## Calculated mean nearest-neighbour distance and surface energy for films with (100) faces

The table below gives the mean nearest-neighbour distance and surface energy of 9 films with (100) faces, calculated with PET-OMat-S in UPET 0.3.1.

```
crystal        crystal structure    film  mean nearest-neighbour distance (Å)  surface energy (J/m²)
In5As2P3(100)              I-4m2   8.6 Å                                2.590                   0.51
RuAs2(100)                  Pnnm  13.7 Å                                2.432                   1.80
TaNi3(100)                  Pmmn   4.2 Å                                2.467                   2.25
ZnGeN2(100)               Pna2_1   8.2 Å                                1.851                   1.50
NiGe(100)                   Pnma   8.1 Å                                2.375                   1.63
TiSiGe(100)                 Fdd2   4.9 Å                                2.386                   1.14
W2MoSi6(100)                Fmmm   4.6 Å                                2.540                   2.05
SnPb4Se5(100)             I4/mmm   4.3 Å                                2.847                   0.17
AlGaInN3(100)               P2_1   9.8 Å                                1.922                   1.77
```

At 2.847 Å, the mean nearest-neighbour distance of SnPb4Se5(100) exceeds that of every other entry, and at 1.851 Å, the mean nearest-neighbour distance of ZnGeN2(100) is below all the rest. No clear relationship between the surface energy and the mean nearest-neighbour distance emerges from this table. A near match in surface energy, 1.80 J/m² for RuAs2(100) and 1.77 J/m² for AlGaInN3(100), does not carry over to the mean nearest-neighbour distance, which is 2.432 Å and 1.922 Å respectively.